Calculations with PBE in GPAW 26.7.0 provided the transverse speed of sound and density of the 6 crystals that contain cobalt collected in the following table.

```
crystal               transverse speed of sound (km/s)  density (g/cm³)
VCoSi (half-Heusler)                              4.29            5.728
AlCo (CsCl type)                                  4.22            6.117
CoSi2 (fluorite)                                  3.61            4.931
Al2CoCu (Heusler)                                 3.28            5.866
TaCo2Ag (P4/mmm)                                  2.81           12.332
HfCo (CsCl type)                                  2.33           12.352
```

- The density ranges from 4.931 g/cm³ for CoSi2 to 12.352 g/cm³ for HfCo.
- Crystals with a higher density generally have a lower transverse speed of sound, although the relation is not strict.
- One deviation concerns VCoSi and CoSi2. The density is higher for VCoSi, at 5.728 g/cm³ against 4.931 g/cm³, but the transverse speed of sound of VCoSi, 4.29 km/s, is higher than that of CoSi2, 3.61 km/s.